### Table of calculated band gap, effective electron mass and density: crystals of space group P2_1/m that contain oxygen

Listed below are the band gap, effective electron mass and density of 9 crystals of space group P2_1/m that contain oxygen, as calculated with rev-vdW-DF2 in VASP.

| crystal | band gap (eV) | electron mass (mₑ) | density (g/cm³) |
|---|---|---|---|
| SnPb2O3 | 0.52 | 0.3 | 8.183 |
| PbSeO3 | 2.87 | 0.5 | 6.959 |
| ZnSnO2 | 1.12 | 0.4 | 5.824 |
| Sn3SO6 | 2.31 | 0.9 | 5.186 |
| PdSeO3 | 1.02 | 1.8 | 5.140 |
| AgCNO | 3.06 | 2.1 | 4.163 |
| CrMoO6 | 1.31 | 1.6 | 4.109 |
| Ge3SO6 | 3.00 | 0.9 | 4.101 |
| Ca3SO6 | 3.49 | 0.5 | 3.056 |

- An inverse relation between density and band gap is seen: the crystals with a higher density mostly show a smaller band gap.
- The tendency does not hold for PbSeO3 and PdSeO3. With a density of 6.959 g/cm³, PbSeO3 exceeds PdSeO3 (5.140 g/cm³), but its band gap, 2.87 eV, is larger than that of PdSeO3, 1.02 eV.
- The crystals AgCNO and CrMoO6 have nearly the same density (4.163 g/cm³ and 4.109 g/cm³) but clearly different band gaps (3.06 eV and 1.31 eV).
- Averaged over the 3 crystals that contain tin, the density is 6.398 g/cm³. For the other crystals, the average is 4.588 g/cm³.
- Values of the density range from 3.056 g/cm³ for Ca3SO6 to 8.183 g/cm³ for SnPb2O3.